## Calculated volume per atom and density for crystals of space group P3m1

Each row below is one of 16 crystals of space group P3m1, with its volume per atom and density as calculated by VASP using PBEsol. These calculations cover properties, not whether a crystal can be made, and some of the crystals listed are purely hypothetical.

| crystal | volume per atom (Å³) | density (g/cm³) |
|---|---|---|
| IrMo3 | 15.104 | 13.19 |
| CoNi2Cu2Pt | 11.739 | 11.75 |
| TiNi3PtSi | 12.380 | 9.99 |
| Ti3Al2W3C4 | 12.170 | 9.06 |
| Ti2TaCu3 | 14.381 | 8.99 |
| Hg6Te5Se | 33.645 | 7.90 |
| CdCuO2 | 13.439 | 6.42 |
| Pb6TeS5 | 33.164 | 6.39 |
| Al4Ni2Ru2Mo | 15.354 | 6.29 |
| Cd4Te2SeS | 30.215 | 5.60 |
| AlB3Sb2N2 | 13.096 | 5.25 |
| ZrSi4Ge2C3 | 14.032 | 4.55 |
| TiC | 11.034 | 4.51 |
| Al4InBN6 | 10.507 | 4.18 |
| Al3Sb3AsP5 | 25.135 | 3.72 |
| Al7Si7Ge2 | 22.041 | 2.50 |

Of all entries, Al4InBN6 has the smallest volume per atom and Hg6Te5Se the largest, at 10.507 Å³ and 33.645 Å³ respectively. We see no clear connection between volume per atom and density across these crystals. Mean atomic mass in u, divided by volume per atom in Å³, times 1.6605, gives the density in g/cm³.